**Calculated formation energy, density of states near the Fermi level and net spin moment per atom for crystals that contain manganese**

Here are formation energy, density of states near the Fermi level and net spin moment per atom for 10 crystals that contain manganese. None of these are measured. They were calculated with PBE in CP2K.

| crystal | structure | formation energy (eV/atom) | DOS within 0.2 eV of the Fermi level (states/eV per atom) | net moment per atom (μB) |
|---|---|---|---|---|
| MnHgS2 | P3m1 | −0.424 | 0.025 | 1.2 |
| Mn2NiAuSb2 | R3m | −0.145 | 0.205 | 1.5 |
| Mn2NiAuAs2 | R3m | −0.154 | 0.223 | 1.5 |
| Mn2Ag3Pd3 | I4mm | −0.168 | 0.341 | 1.1 |
| NbMnGe4 | C2/m | −0.045 | 0.459 | 0.3 |
| MnCoP | P-62m | −0.612 | 0.464 | 1.0 |
| MnNi2Sb | Heusler | −0.090 | 0.583 | 1.0 |
| Mg7Mn | Fm-3m | 0.143 | 0.586 | 0.5 |
| Mn6AlSn | P-6m2 | 0.124 | 1.012 | 1.5 |
| Mn2Co3 | Immm | 0.119 | 1.396 | 0.0 |

Compare density of states near the Fermi level and formation energy. In most cases, the crystal with the higher density of states near the Fermi level also has the higher formation energy. The tendency does not hold for MnCoP and Mn2NiAuSb2. The density of states near the Fermi level is 0.464 states/eV per atom for MnCoP and 0.205 states/eV per atom for Mn2NiAuSb2. The formation energy is −0.612 eV/atom for MnCoP and −0.145 eV/atom for Mn2NiAuSb2, so lower for MnCoP.

The highest density of states near the Fermi level in the table belongs to Mn2Co3. The lowest belongs to MnHgS2. NbMnGe4 and MnCoP have nearly the same density of states near the Fermi level: 0.459 states/eV per atom and 0.464 states/eV per atom. Their formation energy differs clearly: −0.045 eV/atom against −0.612 eV/atom.